Calculated minimum optical phonon frequency and transverse speed of sound of crystals of space group P1 that contain oxygen

The following table contains calculated minimum optical phonon frequency and transverse speed of sound for 6 crystals of space group P1 that contain oxygen. The calculations used SevenNet-l3i5 as implemented in SevenNet.

| crystal | min. optical phonon at Γ (cm⁻¹) | transverse speed of sound (km/s) |
|---|---|---|
| Zn2CdSnO4 | 62.03 | 1.979 |
| TiGe2S2O4 | 67.82 | 2.294 |
| ZrGe2S2O4 | 74.84 | 2.418 |
| Hf4SO7 | 78.68 | 2.528 |
| Zr3HfO8 | 101.72 | 3.539 |
| ZrHf3O8 | 106.99 | 3.190 |

The table shows a tendency for the transverse speed of sound to rise with the minimum optical phonon frequency. Although ZrHf3O8 has a higher minimum optical phonon frequency than Zr3HfO8 (106.99 cm⁻¹ and 101.72 cm⁻¹), its transverse speed of sound of 3.190 km/s is lower than the 3.539 km/s of Zr3HfO8.